## Crystals of space group P4_2/mnm and their calculated lattice parameter c and density

For 6 crystals of space group P4_2/mnm, the lattice parameter c and density given below were calculated at the RPBE level using SIESTA 5.4.2.

| crystal | c (Å) | density (g/cm³) |
|---|---|---|
| ZnO | 3.3248 | 5.0 |
| ZrO2 | 3.2882 | 5.1 |
| HfO2 | 3.2546 | 9.0 |
| TiO2 | 2.9859 | 4.1 |
| NbO2 | 2.9337 | 5.7 |
| VO2 | 2.8654 | 4.5 |

For these crystals, density and lattice parameter c vary largely independently of one another. The group series TiO2 4.1 g/cm³, ZrO2 5.1 g/cm³, HfO2 9.0 g/cm³ shows a steady increase in density from each member to the next. The highest density in the table belongs to HfO2 (9.0 g/cm³). The lowest belongs to TiO2 (4.1 g/cm³).